**Point defects in crystals that contain indium, calculated change in volume per atom and distance to the site's neighbours**

This table holds calculated change in volume per atom and distance to the site's neighbours for 10 point defects in crystals that contain indium. The method was PBE+D3(BJ), and the program was VASP.

| crystal | crystal structure | defect | change in volume (%) | mean distance to neighbours (Å) |
|---|---|---|---|---|
| GaInSeS | P-6m2 | N-doped, cell of 32 atoms | -3.3 | 1.97 |
| Ga3InTe4 | P3m1 | 25% As | -7.6 | 2.47 |
| In4TeSe2S | P3m1 | As-doped, cell of 32 atoms | -0.5 | 2.61 |
| Ga3InSe4 | P3m1 | Pb-doped, cell of 32 atoms | 2.4 | 2.78 |
| GaInS2 | P6_3mc | Co-doped, cell of 32 atoms | -2.0 | 2.26 |
| In2SeS | R3m | Cl-doped, cell of 32 atoms | 1.3 | 2.75 |
| InSb3Te4Se2 | P1 | P-doped, cell of 30 atoms | -1.5 | 2.63 |
| Ga4In2Se3S3 | Cm | 8.33% Si | -0.1 | 2.34 |
| In2TeSe | R3m | I-doped, cell of 28 atoms | 1.9 | 3.04 |
| Ga3InSe2S2 | P3m1 | 8.33% Ge | 0.6 | 2.59 |

The change in volume per atom is largest for Pb-doped Ga3InSe4 and smallest for Ga3InTe4 with 25% As. The two values are 2.4 % and -7.6 %. A larger change in volume per atom usually goes with a larger distance to the site's neighbours in this table. Compare Co-doped GaInS2 and Ga3InTe4 with 25% As. Co-doped GaInS2 has the larger change in volume per atom, -2.0 % against -7.6 %. Its distance to the site's neighbours, 2.26 Å, is still smaller than the 2.47 Å of Ga3InTe4 with 25% As.